Listed here are density, lattice parameter a and effective electron mass for 11 crystals of space group P3m1 that contain sulfur. They were obtained from calculations with VASP 6.6.1 at the rev-vdW-DF2 level. The column of mean atomic mass is included for reference and is determined by composition alone.

```
crystal,density (g/cm³),mean atomic mass (u),a (Å),electron mass (mₑ)
ZrHfS4,4.9,66.3,3.636,0.664
ZrSeS,4.7,67.4,3.709,0.541
Ga4Se3S,4.7,68.5,3.745,0.132
Ge2BiSbS5,5.1,70.7,3.908,0.233
MgPbS2,4.4,73.9,4.091,0.491
Ga3InSe3S,4.9,74.1,3.804,0.106
GeBi2Sb2S7,5.5,79.9,3.948,0.218
Zr2Sn2Se7S,5.5,83.7,3.798,0.424
HfSnSe2S2,6.0,86.5,3.722,0.473
GeBi3SbS7,5.9,87.1,3.974,0.225
W2Se3S,8.8,106.1,3.268,0.494
```

The density ranges from 4.4 g/cm³ for MgPbS2 to 8.8 g/cm³ for W2Se3S. There is a tendency for the mean atomic mass to be higher in crystals whose density is higher, with some exceptions. ZrHfS4 and MgPbS2 do not follow this tendency. ZrHfS4 has the higher density (4.9 g/cm³ against 4.4 g/cm³), but its mean atomic mass (66.3 u) is lower than that of MgPbS2 (73.9 u). MgPbS2 is the less dense of the two although its atoms are heavier than those of ZrHfS4. The reason is its larger volume per atom, 28.1 Å³ against 22.5 Å³. Since density is mean atomic mass divided by volume per atom, this accounts for the difference. Whether each of these crystals can be synthesised is not shown by calculations of this kind, and some are known only on paper.